Films with (110) faces: surface energy and work function

Below you'll find 9 films with (110) faces with their surface energy and work function. These are calculated values. The method was r2SCAN, run in GPAW 26.7.0.

\begin{tabular}{lrrrr}
\hline
crystal & crystal structure & film & surface energy (J/m²) & work function (eV) \\
\hline
CaCdAu2(110) & Heusler & 4.9 Å & 0.64 & 3.27 \\
ScZn(110) & CsCl type & 9.3 Å & 1.48 & 3.88 \\
ZrHfSi2(110) & P4/mmm & 13.3 Å & 1.11 & 4.58 \\
Ir(110) & fcc & 8.1 Å & 3.05 & 4.92 \\
Ta3Ru(110) & P4/mmm & 9.0 Å & 2.86 & 4.57 \\
Li(110) & bcc & 7.3 Å & 0.51 & 3.34 \\
TiRhAs(110) & half-Heusler & 6.2 Å & 1.83 & 4.10 \\
CaB6(110) & Pm-3m & 8.8 Å & 3.14 & 5.16 \\
NiH(110) & rock salt & 6.5 Å & 1.79 & 4.42 \\
\hline
\end{tabular}

Crystals with a larger work function mostly have a higher surface energy as well. It is a tendency, not a strict rule. Compare ZrHfSi2(110) with TiRhAs(110). ZrHfSi2(110) has the larger work function of the two, 4.58 eV against 4.10 eV. Its surface energy is still lower, 1.11 J/m² against 1.83 J/m². The work function ranges from 3.27 eV for CaCdAu2(110) to 5.16 eV for CaB6(110).